## Screening results: maximum atomic spin moment and degree of spin polarisation near the Fermi level for crystals that contain gallium

The table below lists the maximum atomic spin moment and degree of spin polarisation near the Fermi level of 7 crystals that contain gallium, all calculated with RPBE in VASP 6.6.1. Structural relaxation was done in a separate step with PBE, ahead of these calculations.

| crystal | max. spin moment of an atom (μB) | degree of spin polarisation (%) |
|---|---|---|
| Nb3Ga2Fe3C2 (P-4m2) | 2.232 | 48 |
| MnGaGe (P4/nmm) | 2.228 | 10 |
| Mn3Ga2Fe3C2 (P-4m2) | 2.067 | 31 |
| Ga2Fe3Mo3C2 (P-4m2) | 1.924 | 27 |
| V3Ga2Fe3C2 (P-4m2) | 1.882 | 30 |
| Cr3Ga2Fe3C2 (P-4m2) | 1.650 | 32 |
| GaRu3 (P6_3/mmc) | 0.261 | 16 |

Sorting by degree of spin polarisation near the Fermi level leaves the maximum atomic spin moment without a clear pattern.